Calculated values of the substitution energy, distance to the site's neighbours and change in volume per atom for 10 gold-doped crystals are summarized below. The calculations used PET-OMAD-S as implemented in UPET.

```
crystal      crystal structure                      defect  substitution energy (eV)  mean distance to neighbours (Å)  change in volume (%)
LiSb                    P4/mmm  Au-doped, cell of 32 atoms                     1.288                            3.081                  0.27
Zr3Tl                    Pm-3n  Au-doped, cell of 32 atoms                    −0.990                            3.051                 −0.86
HgSn2Pb3Se6                P-1  Au-doped, cell of 36 atoms                     1.428                            2.921                 −1.23
PtSb                 NiAs type  Au-doped, cell of 32 atoms                     0.821                            2.812                  0.77
LiMgHgPd                 F-43m  Au-doped, cell of 32 atoms                    −0.069                            2.750                 −0.64
V3Pd                     Pm-3n  Au-doped, cell of 32 atoms                     0.335                            2.679                  0.46
ZnCu2GeTe4                 I-4  Au-doped, cell of 40 atoms                     0.895                            2.674                  0.20
NiPt4Si5                  P3m1  Au-doped, cell of 30 atoms                     1.122                            2.611                  0.70
ZnSnAs2                  P-4m2  Au-doped, cell of 32 atoms                     0.955                            2.491                  0.64
CuSbS2                    Pnma  Au-doped, cell of 32 atoms                     1.299                            2.350                  0.65
```

Sorting the crystals by distance to the site's neighbours does not bring any clear order into their substitution energies. The substitution energy ranges from −0.990 eV for Au-doped Zr3Tl to 1.428 eV for Au-doped HgSn2Pb3Se6.

Only neutral defects are considered, and the pure elements serve as the source and sink for the exchanged atoms.